Below are the elastic constant C44, minimum optical phonon frequency and mean nearest-neighbour distance of 13 crystals of two elements. All values were calculated with PET-OMat-S, using UPET.

| crystal | structure | C44 (GPa) | min. optical phonon at Γ (cm⁻¹) | mean nearest-neighbour distance (Å) |
|---|---|---|---|---|
| InPb3 | Fm-3m | 15.89 | 44 | 3.427 |
| LaAg2 | P6/mmm | 16.35 | 75 | 2.988 |
| TaIr3 | Cu3Au type | 247.84 | 121 | 2.775 |
| NbW4 | I4/mmm | 100.75 | 105 | 2.763 |
| WSi2 | P6_222 | 121.83 | 138 | 2.578 |
| Cu6Au | R-3m | 37.67 | 37 | 2.551 |
| TiNi3 | Cu3Au type | 119.68 | 200 | 2.546 |
| AlCu3 | Fm-3m | 104.35 | 155 | 2.525 |
| Ni2Rh | CdI2 type | 96.63 | 114 | 2.519 |
| TiFe3 | P4/mmm | 92.87 | 182 | 2.510 |
| Ni3Sb | R-3m | 66.59 | 104 | 2.475 |
| Si3P4 | P-43m | 74.40 | 167 | 2.286 |
| NbO2 | rutile | 81.61 | 97 | 2.044 |

The highest elastic constant C44 belongs to TaIr3 (247.84 GPa), the lowest elastic constant C44 to InPb3 (15.89 GPa). In most cases, a crystal whose elastic constant C44 is higher also has a higher minimum optical phonon frequency. TaIr3 and TiFe3 run against this tendency. TaIr3 has the higher elastic constant C44, 247.84 GPa against 92.87 GPa, but its minimum optical phonon frequency, 121 cm⁻¹, is lower than the 182 cm⁻¹ of TiFe3.